For 11 crystals of space group R-3m that contain oxygen, minimum direct gaps were calculated with G0W0@PBEsol in VASP and are given in the table. Before these calculations, the structures had been relaxed with PBEsol. Mean atomic masses were taken from the formulas and were not a result of the calculations.

```
crystal  minimum direct gap (eV)  mean atomic mass (u)
NaCoO2                      1.80                 28.48
LiCoO2                      1.89                 24.47
LiRhO2                      2.60                 35.46
NaRhO2                      2.63                 39.47
GaAgO2                      3.10                 52.40
CaZnO2                      4.63                 34.36
MgZnO2                      4.96                 30.42
LaOF                        6.88                 57.97
NaScO2                      6.96                 24.99
YOF                         7.22                 41.30
LiAlO2                      9.37                 16.48
```

Across these crystals, the minimum direct gap showed no clear dependence on the mean atomic mass. In minimum direct gap, the table spanned 1.80 eV (NaCoO2) to 9.37 eV (LiAlO2).